For this report I calculated the electron affinity and minimum direct gap of 8 films that contain tellurium with WC, using PySCF 2.15.1, and the results are collected in the table. The atomic positions and cell shapes come from a relaxation that I had done before with PBE.

```
crystal         crystal structure                     film  electron affinity (eV)  minimum direct gap (eV)
Zn3TeSe2(110)                   –  12 Å, Te at the surface                     3.8                     1.29
Ge2TeS(010)                    Cm                    6.0 Å                     4.1                     1.03
PbTe(110)               rock salt                   11.6 Å                     4.3                     0.47
Ge4SnTe4S(010)                 Cm                    8.4 Å                     4.0                     0.88
Pb3TeSe2(010)                C2/m                   20.2 Å                     4.3                     0.39
Hg2TeSe(11-20)               P3m1                    9.1 Å                     4.4                     0.85
Cd2TeSe(11-20)               P3m1                    4.5 Å                     3.3                     2.29
GeSnTeS(010)                   Cm                    6.3 Å                     4.1                     0.93
```

When I compared the minimum direct gap with the electron affinity, a larger minimum direct gap was most of the time linked to a smaller electron affinity. An example that breaks the pattern is Ge2TeS(010) compared with Ge4SnTe4S(010). Its minimum direct gap (1.03 eV) is larger than that of Ge4SnTe4S(010) (0.88 eV), and still its electron affinity (4.1 eV) is larger than the 4.0 eV of Ge4SnTe4S(010).